# Table of mean nearest-neighbour distance and elastic constant C33 for crystals of two elements

For 8 crystals of two elements, the mean nearest-neighbour distance and elastic constant C33 were calculated with PET-MAD-S 1.6 in UPET 0.3.1. The results follow.

```
crystal	mean nearest-neighbour distance (Å)	C33 (GPa)
Al6Ag (R-3)	2.8181	151.72
TaW6 (I4/mmm)	2.7517	359.19
Ta2Mo5 (I4/mmm)	2.7416	313.29
Ti4Al3 (P6_3/m)	2.7201	191.40
Pt4Ru (I4/mmm)	2.7171	313.27
NbPd (P4/nmm)	2.7140	242.57
TaRu2 (P6_422)	2.6290	451.44
TaSi (I4_1md)	2.5812	235.74
```

No crystal in the table exceeds the mean nearest-neighbour distance of Al6Ag, which is 2.8181 Å. None falls below that of TaSi, which is 2.5812 Å. Within this set, the mean nearest-neighbour distance does not follow the elastic constant C33 in any recognizable way.